## Volume per atom and maximum atomic spin moment of crystals of space group P6_3mc that contain oxygen

The table holds calculated volume per atom and maximum atomic spin moment. It covers 12 crystals of space group P6_3mc that contain oxygen. The calculations used PBE+U in VASP.

| crystal | volume per atom (Å³) | max. spin moment of an atom (μB) |
|---|---|---|
| Li2NbNi3O8 | 10.3 | 1.40 |
| Cr3Co2O8 | 10.3 | 2.68 |
| ZnCr3InO8 | 11.5 | 2.61 |
| Na2TaMn3O8 | 11.9 | 3.93 |
| RbFe4SbO7 | 13.8 | 3.74 |
| Na3CoAg3O4 | 14.3 | 2.59 |
| FeHg3OF6 | 15.2 | 4.30 |
| BaLaFe4O7 | 15.8 | 4.15 |
| K3Na3NiO4 | 16.8 | 1.76 |
| Rb3K3MnO4 | 21.5 | 4.50 |
| Eu4Cl6O | 26.1 | 6.74 |
| Eu4Br6O | 29.8 | 6.74 |

In most cases a larger volume per atom goes with a larger maximum atomic spin moment. This is a tendency, not a law. Compare K3Na3NiO4 and Na2TaMn3O8. The volume per atom of K3Na3NiO4 is larger: 16.8 Å³ against 11.9 Å³. But its maximum atomic spin moment is smaller: 1.76 μB against 3.93 μB.